This table contains Debye temperature, volume per atom, Poisson's ratio and formation energy of 16 crystals of space group P-31m, computed at the PET-OMat-S level with UPET 0.3.1.

| crystal | elastic Debye temperature (K) | volume per atom (Å³) | Poisson's ratio | formation energy (eV/atom) |
|---|---|---|---|---|
| Pd2Pt7 | 198.8 | 15.5 | 0.4160 | -0.0234 |
| CdPb2Cl6 | 166.3 | 30.1 | 0.3494 | -1.2810 |
| Al6CoNi2 | 431.8 | 13.7 | 0.3322 | -0.2741 |
| Ni2Cu7 | 384.6 | 11.5 | 0.3283 | 0.0028 |
| Al6Co2Ni | 450.7 | 13.7 | 0.3179 | -0.2432 |
| Nb6CN2 | 484.1 | 14.0 | 0.3172 | -0.7420 |
| Nb6C5N | 618.7 | 11.3 | 0.2951 | -0.5635 |
| CuAuSn2 | 225.9 | 21.8 | 0.2878 | -0.1222 |
| Pd2Ir7 | 368.8 | 14.7 | 0.2833 | 0.0752 |
| Zr10Pb7 | 262.8 | 23.9 | 0.2750 | -0.2707 |
| Ti2N | 657.1 | 12.3 | 0.2682 | -1.3298 |
| Zr10CuAuSn6 | 326.9 | 21.6 | 0.2614 | -0.5850 |
| Zr10Ge7 | 375.1 | 19.7 | 0.2595 | -0.8228 |
| FeCo8Ni3 | 480.0 | 10.9 | 0.2535 | 0.0055 |
| Mn2Ir7 | 405.6 | 14.1 | 0.2050 | -0.1035 |
| Fe2Ir7 | 400.0 | 14.0 | 0.0205 | -0.0238 |

In general, the Debye temperature is lower where the volume per atom is larger. One exception is given by Nb6CN2 and Ni2Cu7, with values of volume per atom of 14.0 Å³ and 11.5 Å³ and values of Debye temperature of 484.1 K and 384.6 K. Here the crystal with the larger volume per atom, Nb6CN2, has the higher Debye temperature. A mean Debye temperature of 586.6 K is found for the 3 crystals that contain nitrogen. For the others, the mean is 344.4 K. Of the listed crystals, Ti2N has the highest Debye temperature, at 657.1 K, and CdPb2Cl6 the lowest, at 166.3 K.